I used VASP with r2SCAN to calculate the maximum atomic spin moment and defect formation energy of 13 point defects in crystals that contain scandium, and the table lists the results.

| crystal | crystal structure | defect | max. spin moment of an atom (μB) | defect formation energy (eV) |
|---|---|---|---|---|
| ScZrTaO6 | P4_2nm | Ta vacancy, cell of 35 atoms | 0.99 | 18.74 |
| ScInO3 | R-3 | Sc vacancy, cell of 39 atoms | 0.58 | 14.24 |
| Y2Sc4O9 | R3 | Y vacancy (7-fold site), cell of 59 atoms | 0.60 | 13.43 |
| Sc3GaO6 | R-3 | Sc vacancy (site 2 of 2), cell of 39 atoms | 0.64 | 13.05 |
| YSc2In3N6 | Cm | Sc vacancy (site 1 of 2), cell of 23 atoms | 0.37 | 9.46 |
| Sc2AlInO6 | R3 | In vacancy, cell of 39 atoms | 0.55 | 8.06 |
| Sc3AlGa2N6 | Cm | Ga vacancy (site 1 of 2), cell of 35 atoms | 0.54 | 6.83 |
| ScInCdO4 | R3m | Cd vacancy, cell of 48 atoms | 0.45 | 5.88 |
| ScAl3N4 | Pm-3m | N vacancy (next to 4 Al and 2 Sc), cell of 31 atoms | 0.13 | 4.82 |
| ScN | zinc blende | N vacancy, cell of 31 atoms | 0.04 | 4.74 |
| ScAl2N3 | P6_3mc | N vacancy (next to 1 Al and 3 Sc), cell of 47 atoms | 0.14 | 4.57 |
| ScAl2GaN4 | Pm | N interstitial, cell of 33 atoms | 0.30 | 3.01 |
| YSc3AlN5 | Cm | N interstitial, cell of 31 atoms | 0.21 | 1.82 |

Crystals with a higher defect formation energy mostly have a larger maximum atomic spin moment as well. The tendency does not hold for the N vacancy in ScAl3N4 and the N interstitial in ScAl2GaN4. The defect formation energy is 4.82 eV for the N vacancy in ScAl3N4 and 3.01 eV for the N interstitial in ScAl2GaN4, so it is higher for the N vacancy in ScAl3N4, whereas the maximum atomic spin moment of the N vacancy in ScAl3N4 (0.13 μB) is smaller than that of the N interstitial in ScAl2GaN4 (0.30 μB). The N vacancy in ScN and the N interstitial in YSc3AlN5 form another exception. In my results the defect formation energy of the N vacancy in ScN is 4.74 eV and that of the N interstitial in YSc3AlN5 is 1.82 eV, making it the higher defect formation energy of the two. The maximum atomic spin moment of the N vacancy in ScN, however, is 0.04 μB, which is smaller than the 0.21 μB found for the N interstitial in YSc3AlN5. Each defect is neutral, and its energy is stated for atoms exchanged with the pure elements.